Here we present volume per atom and formation energy for 10 crystals of space group P3m1, all calculated with PBEsol in VASP 6.6.1.

```
crystal       volume per atom (Å³)  formation energy (eV/atom)
Zn5CuO6                      11.75                       −1.30
Al3Ni2Cu3Pd4                 12.89                       −0.44
Ta2SiSnC4                    13.56                        0.36
HfNb5Ge3C3                   16.92                        0.17
TaNb3P4                      18.78                       −0.17
Ti2SiGe3                     19.03                        0.38
GaInBiP                      28.13                        0.06
Ca2Mg4Bi3Sb                  29.06                       −0.61
LuCuBiI                      29.14                       −0.21
BeCd2Te3                     30.07                       −0.29
```

Across these crystals, the formation energy gives little guide to the volume per atom. The mean volume per atom comes to 28.78 Å³ across the 3 crystals that contain bismuth, and to 17.57 Å³ across the others.